### Calculated density and transverse speed of sound of crystals that contain carbon

The table below lists 10 crystals that contain carbon with their density and transverse speed of sound, all calculated with PBEsol in the unnamed plane-wave code.

| crystal | structure | density (g/cm³) | transverse speed of sound (km/s) |
|---|---|---|---|
| TaNbRuC | P-6m2 | 11.87 | 2.9 |
| Nb2RuC | P6_3/mmc | 9.16 | 3.1 |
| Ta8B3C | P422 | 15.65 | 3.4 |
| NbW2CN2 | Amm2 | 13.38 | 4.2 |
| TaSi3C4 | P3m1 | 5.76 | 4.5 |
| Ti3Mo3P4C2 | P-3m1 | 6.16 | 4.5 |
| TaMoCN | Pmm2 | 12.07 | 4.6 |
| TiNb2CN2 | P3m1 | 7.35 | 4.7 |
| TiVCN | P4mm | 5.71 | 6.0 |
| MgBe7C4 | P-43m | 2.50 | 7.6 |

There is a tendency for the transverse speed of sound to be lower where the density is higher. The trend breaks for Ta8B3C and TaNbRuC. Although Ta8B3C has the higher density of the two (15.65 g/cm³ and 11.87 g/cm³), its transverse speed of sound is higher, at 3.4 km/s against 2.9 km/s. Averaged over the 4 entries that contain tantalum, the density is 11.34 g/cm³. The remaining crystals average 7.38 g/cm³. MgBe7C4 sits at the low end with a density of 2.50 g/cm³, and Ta8B3C at the high end with 15.65 g/cm³.